### Density of states near the Fermi level and maximum atomic spin moment, calculated for point defects in crystals that contain vanadium

The table lists the density of states near the Fermi level and maximum atomic spin moment of 10 point defects in crystals that contain vanadium, calculated with PBE in VASP. Each structure had first been relaxed with PBEsol.

<table>
<tr><th>crystal</th><th>crystal structure</th><th>defect</th><th>DOS within 0.4 eV of the Fermi level (states/eV per atom)</th><th>max. spin moment of an atom (μB)</th></tr>
<tr><td>ScV4N5</td><td>P4/mmm</td><td>N vacancy (4-fold site), cell of 29 atoms</td><td>0.550</td><td>0.103</td></tr>
<tr><td>VSiC2</td><td>R3m</td><td>Fe-doped, cell of 28 atoms</td><td>0.459</td><td>2.012</td></tr>
<tr><td>Ti5VO10</td><td>Amm2</td><td>10% N</td><td>0.444</td><td>1.931</td></tr>
<tr><td>V2O3</td><td>R-3c</td><td>V vacancy, cell of 39 atoms</td><td>0.543</td><td>1.384</td></tr>
<tr><td>TiVO4</td><td>Cmmm</td><td>O vacancy (next to 2 Ti and 1 V), cell of 23 atoms</td><td>0.470</td><td>1.400</td></tr>
<tr><td>TiNb2VN4</td><td>P-3m1</td><td>V vacancy, cell of 31 atoms</td><td>0.498</td><td>0.836</td></tr>
<tr><td>VMnCS</td><td>P3m1</td><td>25% N</td><td>0.684</td><td>2.298</td></tr>
<tr><td>Ti2VPt</td><td>Heusler</td><td>Ag-doped, cell of 32 atoms</td><td>0.999</td><td>0.911</td></tr>
<tr><td>VGe3</td><td>Pm-3n</td><td>12.5% Hf</td><td>0.656</td><td>1.557</td></tr>
<tr><td>VO2</td><td>P4_2/mnm</td><td>H interstitial, cell of 25 atoms</td><td>0.460</td><td>1.184</td></tr>
</table>

Values of density of states near the Fermi level range from 0.444 states/eV per atom for Ti5VO10 with 10% N to 0.999 states/eV per atom for Ag-doped Ti2VPt. No clear link between the density of states near the Fermi level and the maximum atomic spin moment appears in these data. With density of states near the Fermi level values of 0.550 states/eV per atom and 0.543 states/eV per atom, the N vacancy in ScV4N5 and the V vacancy in V2O3 are nearly matched, while their maximum atomic spin moment values of 0.103 μB and 1.384 μB are not.